Data for crystals that contain mercury: mean nearest-neighbour distance and density

This table contains calculated mean nearest-neighbour distance and density for 15 crystals that contain mercury. Method: PBE. Code: Quantum ESPRESSO. Unlike the other columns, the mean atomic mass requires no calculation beyond the formula.

| crystal | structure | mean atomic mass (u) | mean nearest-neighbour distance (Å) | density (g/cm³) |
|---|---|---|---|---|
| Ca2Hg3Si | R-3m | 118.3 | 3.108 | 8.113 |
| RbHg4As3 | P4/mmm | 139.1 | 2.909 | 8.355 |
| Hg4SnTeSe4 | R3m | 136.5 | 2.885 | 8.747 |
| MgHg2Te2Se | I-4m2 | 126.6 | 2.777 | 6.180 |
| Hg3P2 | Pn-3m | 132.7 | 2.756 | 8.551 |
| Cd3Hg3Se5S | P3m1 | 113.8 | 2.672 | 6.365 |
| Hg4TeSeS2 | P3m1 | 134.1 | 2.657 | 7.340 |
| Cs2HgPdCl6 | I4/mmm | 78.6 | 2.647 | 4.049 |
| CdHgSeS | Pmm2 | 106.0 | 2.611 | 6.230 |
| ZnHgAsBr | P3m1 | 105.2 | 2.587 | 6.074 |
| CdHgS2 | P3m1 | 94.3 | 2.580 | 5.892 |
| Mg3Hg3SeS5 | Cm | 76.2 | 2.510 | 4.948 |
| MgZn2Hg3S6 | P3m1 | 79.1 | 2.451 | 5.492 |
| Cu2HgSnS4 | I-4 | 71.8 | 2.372 | 5.422 |
| BaHgO2 | R-3m | 92.5 | 2.170 | 6.209 |

A higher mean atomic mass mostly goes with a higher density in these crystals. Counter to this, MgHg2Te2Se combines a higher mean atomic mass than Cd3Hg3Se5S (126.6 u against 113.8 u) with a lower density (6.180 g/cm³ against 6.365 g/cm³). Averaged over the 3 crystals that contain magnesium, the density is 5.540 g/cm³. The average over the others is 6.779 g/cm³. The density ranges from 4.049 g/cm³ for Cs2HgPdCl6 to 8.747 g/cm³ for Hg4SnTeSe4.